The table lists the density of states near the Fermi level, net spin moment per atom and degree of spin polarisation near the Fermi level of 8 crystals that contain cobalt, calculated with AM05 in VASP. All structures had been relaxed with PBEsol first. Unlike the other columns, the mean atomic mass is fixed by the formula.

| crystal | structure | mean atomic mass (u) | DOS within 0.2 eV of the Fermi level (states/eV per atom) | net moment per atom (μB) | degree of spin polarisation (%) |
|---|---|---|---|---|---|
| Ti4Co5Ni | P4/mmm | 54.5 | 1.169 | 0.1 | 14.02 |
| Co3SiGe | Cmcm | 55.5 | 0.637 | 0.2 | 14.56 |
| MnFe3Co2 | P-3m1 | 56.7 | 1.029 | 2.1 | 31.12 |
| FeCo | Cmmm | 57.4 | 0.961 | 2.2 | 67.22 |
| Co3Ni4Cu3 | P3m1 | 60.2 | 0.943 | 0.7 | 57.33 |
| CoRu | Pm | 80.0 | 1.359 | 0.4 | 9.59 |
| CoRh | Amm2 | 80.9 | 1.454 | 1.0 | 13.82 |
| HfCo2 | cubic Laves | 98.8 | 1.347 | 0.2 | 4.06 |

- Crystals with a higher density of states near the Fermi level mostly have a lower degree of spin polarisation near the Fermi level.
- FeCo goes against this: its density of states near the Fermi level is higher than that of Co3SiGe (0.961 states/eV per atom against 0.637 states/eV per atom), yet its degree of spin polarisation near the Fermi level is higher (67.22 % against 14.56 %).
- The density of states near the Fermi level is highest for CoRh, at 1.454 states/eV per atom, and lowest for Co3SiGe, at 0.637 states/eV per atom.